SIESTA 5.4.2 calculations at the PBEsol+D3 level gave the band gaps of 9 crystals that contain lithium shown in the table. Before the calculations, the structures were relaxed using PBEsol. The mean atomic mass given in the table is obtained from the formula, not from the calculations.

```
crystal              band gap (eV)  mean atomic mass (u)
Sr3LiAsO6 (R-3c)             2.854                  40.1
LiInF4 (Pbcn)                4.003                  33.0
NaLiBi2Se4 (P4mm)            0.169                  95.5
LiAlO2 (P4_12_12)            4.606                  16.5
NaLiAl2Se4 (C222_1)          2.612                  50.0
Li3PO4 (Pnma)                5.825                  14.5
Sr3LiSbO6 (R-3c)             3.201                  44.3
LiC (Immm)                   3.189                   9.5
Li2GeO3 (Cmc2_1)             3.650                  22.4
```

The largest band gap in the table is that of Li3PO4, 5.825 eV, and the smallest is that of NaLiBi2Se4, 0.169 eV. The band gap and the mean atomic mass tend to change in opposite directions: crystals with a larger band gap mostly have a lower mean atomic mass. The trend is broken by LiInF4 and LiC. With 4.003 eV, LiInF4 has a larger band gap than LiC with 3.189 eV, but the mean atomic mass of LiInF4 (33.0 u) is higher than that of LiC (9.5 u). Separating the 5 crystals that contain oxygen from the others gives mean band gaps of 4.027 eV and 2.493 eV, respectively.